## Survey of films that contain molybdenum with respect to mean nearest-neighbour distance and surface energy

The following table contains 11 films that contain molybdenum. For each, the mean nearest-neighbour distance and surface energy were computed with PET-OMAD-S in UPET.

```
crystal,crystal structure,film,mean nearest-neighbour distance (Å),surface energy (J/m²)
VMoC(100),I-4m2,6.2 Å,2.01,2.349
WMo(010),Pmm2,11.1 Å,2.66,3.256
MoGe(001),P2_13,9.9 Å,2.51,1.985
WMoN2(110),Pmm2,9.1 Å,2.09,1.754
Ti2TaMo3(010),Cmmm,9.2 Å,2.66,2.356
ReMo2(100),Fmmm,7.8 Å,2.55,3.489
Ti2AlMo(110),Heusler,8.9 Å,2.65,2.101
ZrMoTe8(100),P422,19.4 Å,2.84,0.172
HfMoAs2(010),Imm2,7.1 Å,2.58,1.785
CoMo2S4(100),C2/m,16.9 Å,2.27,2.708
RuMo(11-20),WC type,4.2 Å,2.52,2.850
```

At the two ends of the range in mean nearest-neighbour distance are VMoC(100), with 2.01 Å, and ZrMoTe8(100), with 2.84 Å. The mean nearest-neighbour distance and the surface energy do not appear to be related in any systematic way here.